Table of maximum shift of a host atom and outward shift of the neighbours for point defects in crystals that contain ruthenium

This table contains calculated maximum shift of a host atom and outward shift of the neighbours for 14 point defects in crystals that contain ruthenium. Method: LDA. Code: VASP.

```
crystal       crystal structure                                                defect  max. shift of a host atom (Å)  mean outward shift of neighbours (Å)
Ru2Bi2O7                  Fd-3m                   Bi-on-Ru antisite, cell of 44 atoms                           0.32                                   0.2
Ba2Sr2RuMoO8               Amm2            Ba vacancy (site 2 of 2), cell of 27 atoms                           0.15                                   0.0
Ru4Si3Ge                     R3                   Ge-on-Si antisite, cell of 32 atoms                           0.05                                   0.0
Ti2TaRu3                 P4/mmm                   Ta-on-Ti antisite, cell of 24 atoms                           0.03                                   0.0
NbAlRu2                  P4/mmm                          Al vacancy, cell of 31 atoms                           0.07                                   0.0
CoIrRu                     P3m1                          Ru vacancy, cell of 26 atoms                           0.07                                   0.0
TaNbRu6                  P4/mmm  Ru vacancy (next to 4 Nb and 8 Ru), cell of 31 atoms                           0.04                                   0.0
Al6NiRu                   P-6m2           Al vacancy (next to 3 Ru), cell of 31 atoms                           0.10                                   0.0
NiRu                       R-3m                   Ni-on-Ru antisite, cell of 32 atoms                           0.04                                   0.0
AlRu3                     Fm-3m                          Al vacancy, cell of 31 atoms                           0.09                                   0.0
Ti2NiRuSi2                 R-3m                   Ru-on-Si antisite, cell of 24 atoms                           0.22                                   0.0
SrRuO3                     Cmcm             O vacancy (5-fold site), cell of 29 atoms                           0.12                                   0.0
RuSi                      P2_13                          Si vacancy, cell of 31 atoms                           0.10                                   0.0
Ru2B3                  P6_3/mmc                          Ru vacancy, cell of 39 atoms                           0.11                                  −0.1
```

No crystal in the table exceeds the Bi-on-Ru antisite in Ru2Bi2O7 in maximum shift of a host atom (0.32 Å), and none falls below the Ta-on-Ti antisite in Ti2TaRu3 (0.03 Å). Sorting by maximum shift of a host atom does not bring the values of outward shift of the neighbours into any recognizable order. Within the table, the 3 crystals that contain oxygen show a mean maximum shift of a host atom of 0.20 Å, compared with 0.08 Å for those that do not.